Table of density of states near the Fermi level and work function for films with (001) faces

The following table gives calculated values for 8 films with (001) faces: the density of states near the Fermi level and work function, obtained with PBEsol+SOC in VASP. These calculations use structures that had already been relaxed with PBEsol.

| crystal | crystal structure | film | DOS within 0.2 eV of the Fermi level (states/eV per atom) | work function (eV) |
|---|---|---|---|---|
| YS(001) | – | 11 Å, Y at the surface | 0.5 | 2.45 |
| Al(001) | – | 10 Å, Al at the surface | 0.5 | 4.34 |
| TiVCo(001) | – | 10 Å, V at the surface | 1.5 | 3.77 |
| Th3Zr2N5(001) | – | 13 Å, Zr at the surface | 0.4 | 2.94 |
| Co4Ni(001) | C2/m | 10.5 Å | 1.3 | 4.63 |
| YMnS2(001) | – | 11 Å, Mn at the surface | 0.4 | 4.31 |
| Ti2Co(001) | – | 10 Å, Ti at the surface | 1.4 | 4.19 |
| LuYS2(001) | – | 11 Å, Lu at the surface | 0.5 | 2.55 |

The work function does not rise or fall with the density of states near the Fermi level in any consistent manner here. Averaged over the 3 crystals that contain cobalt, the density of states near the Fermi level comes to 1.4 states/eV per atom, compared with 0.5 states/eV per atom for the rest.